Band gap and ionisation energy of films that contain oxygen

Using SCAN as implemented in VASP, we obtain the band gap and ionisation energy of 12 films that contain oxygen, shown in the table. The calculations start from structures relaxed with PBE.

| crystal | crystal structure | film | band gap (eV) | ionisation energy (eV) |
|---|---|---|---|---|
| Cs6IClO2(11-20) | P-6m2 | 12.2 Å | 1.42 | 2.1 |
| LaCuSO(11-20) | P-6m2 | 8.0 Å | 2.03 | 3.4 |
| LaLuO3(11-20) | – | 8 Å, La at the surface | 3.31 | 4.4 |
| RhAgO2(11-20) | R-3m | 6.2 Å | 0.42 | 4.7 |
| LaLu2ScO6(11-20) | – | 8 Å, Sc at the surface | 3.16 | 5.2 |
| Mg2ZnCdO4(11-20) | P3m1 | 6.7 Å | 1.93 | 6.0 |
| KBrO3(11-20) | R3m | 9.1 Å | 4.62 | 6.9 |
| Al2O3(0001) | R-3c | 8.7 Å | 5.42 | 7.0 |
| PbCO3(010) | Pnma | 10.5 Å | 3.79 | 7.1 |
| NbVO5(010) | Cm | 7.5 Å | 2.28 | 7.4 |
| SnO2(0001) | P3_221 | 10.6 Å | 2.08 | 7.8 |
| GeSnO4(010) | Cmmm | 6.6 Å | 1.56 | 8.1 |

The band gap and the ionisation energy show no clear relation in this table. Of all crystals listed, GeSnO4(010) shows the highest ionisation energy, at 8.1 eV, while Cs6IClO2(11-20) shows the lowest, at 2.1 eV.